### Table of band gap and mean nearest-neighbour distance for crystals that contain sulfur

Using VASP 6.6.1 and PBE, we calculated the band gap and mean nearest-neighbour distance of 17 crystals that contain sulfur, and the table that follows lists them for each crystal.

| crystal | band gap (eV) | mean nearest-neighbour distance (Å) |
|---|---|---|
| LuTlSeS (R3m) | 1.2 | 2.875 |
| Hg4SeS3 (C2/m) | 0.0 | 2.766 |
| Hg5TeSe2S2 (I-4m2) | 0.0 | 2.683 |
| Mg2CdSn2S5 (I4/mmm) | 0.0 | 2.651 |
| Pb2BiSbS6 (C2/m) | 0.0 | 2.650 |
| Cd5TeSe2S2 (R3m) | 0.0 | 2.636 |
| In2S3 (Ia-3) | 0.5 | 2.607 |
| Cu3Bi2PS6 (P-3m1) | 0.0 | 2.596 |
| CuPb4Se4S4 (R3m) | 0.0 | 2.594 |
| FeSbAsS (P4/nmm) | 0.0 | 2.548 |
| CuInS2 (C2/m) | 0.0 | 2.517 |
| HfSnS4 (P-4m2) | 0.0 | 2.515 |
| Zn3CdTeS3 (Pmm2) | 0.9 | 2.446 |
| CaMgCuS3 (P-6) | 0.0 | 2.397 |
| CuS (Cmcm) | 0.0 | 2.202 |
| LiZnPS4 (I-4) | 2.7 | 2.161 |
| AgBS2 (R3m) | 0.6 | 2.014 |

Knowing the band gap of a crystal here tells you little about its mean nearest-neighbour distance, since the two show no clear connection. As for the mean nearest-neighbour distance, the two ends of the range are marked by LuTlSeS with 2.875 Å and by AgBS2 with 2.014 Å.

The band gaps from PBE are usually smaller than measured band gaps.